### On the formation energy and mean nearest-neighbour distance of crystals that contain antimony

Calculations with GPAW 26.7.0 at the PBE+D3(BJ) level furnish the formation energy and mean nearest-neighbour distance of the 14 crystals that contain antimony collected in the following table. The mean atomic mass depends only on the formula and is therefore not a calculated quantity.

| crystal | structure | formation energy (eV/atom) | mean atomic mass (u) | mean nearest-neighbour distance (Å) |
|---|---|---|---|---|
| LaSb | rock salt | −1.261 | 130 | 3.231 |
| Bi2SbTe3 | P3m1 | −0.167 | 154 | 3.071 |
| Bi3SbTe6 | R-3m | −0.199 | 151 | 3.067 |
| Sb2Te3 | Pnma | −0.077 | 125 | 2.902 |
| Sb5AsTe3Se3 | P3m1 | −0.124 | 109 | 2.890 |
| Ga2BiSb | P4mm | 0.008 | 118 | 2.868 |
| Sb6Te4Se3S2 | Cm | −0.213 | 103 | 2.867 |
| Bi3SbTe3S3 | Cm | −0.273 | 123 | 2.823 |
| Al3InBi2Sb2 | Fmm2 | 0.088 | 107 | 2.814 |
| Bi2Sb2Te3S3 | Cm | −0.259 | 114 | 2.805 |
| PtSb2 | P-3m1 | −0.323 | 146 | 2.688 |
| Ga3SbAs2 | I-4m2 | −0.217 | 80 | 2.513 |
| TaSbC2 | P6_3mc | 0.684 | 82 | 2.098 |
| HfSb2H2O6 | P-3m1 | −1.393 | 47 | 1.820 |

The extremes of formation energy are found in TaSbC2 (0.684 eV/atom) and HfSb2H2O6 (−1.393 eV/atom). One looks in vain here for a systematic link between the formation energy and the mean nearest-neighbour distance.